Minimum direct gaps of crystals that contain oxygen

I ran PBE+U calculations in SIESTA 5.4.2 for 11 crystals that contain oxygen, and the table gives the resulting minimum direct gaps. The structures were not relaxed in these runs, as that had already been done with LDA. The mean atomic mass was derived from the formula rather than from the runs. The calculations did not establish that every crystal here can be made. Several are known only on paper.

<table>
<tr><th>crystal</th><th>minimum direct gap (eV)</th><th>mean atomic mass (u)</th></tr>
<tr><td>TiSiO4 (Cmmm)</td><td>1.522</td><td>23.32</td></tr>
<tr><td>ZrTiMn2O6 (R3)</td><td>1.924</td><td>34.50</td></tr>
<tr><td>La2Zr3Ag2O10 (I4/mmm)</td><td>2.015</td><td>54.54</td></tr>
<tr><td>HfTiMn2O6 (R3)</td><td>2.027</td><td>43.22</td></tr>
<tr><td>Li2ZrMoO6 (R-3)</td><td>2.308</td><td>29.70</td></tr>
<tr><td>Li2HfMoO6 (R-3)</td><td>2.401</td><td>38.43</td></tr>
<tr><td>La2Ti3Ag2O10 (I4/mmm)</td><td>2.437</td><td>46.89</td></tr>
<tr><td>LiLaTi2O6 (Pmm2)</td><td>2.472</td><td>33.76</td></tr>
<tr><td>HfTi2Pb3O9 (Cmmm)</td><td>2.547</td><td>69.32</td></tr>
<tr><td>V2ZnCdO7 (C2)</td><td>2.712</td><td>35.61</td></tr>
<tr><td>MgV2O6 (C2/m)</td><td>2.755</td><td>24.69</td></tr>
</table>

The smallest minimum direct gap belonged to TiSiO4 (1.522 eV) and the largest minimum direct gap to MgV2O6 (2.755 eV). There was no clear trend between the minimum direct gap and the mean atomic mass in this set.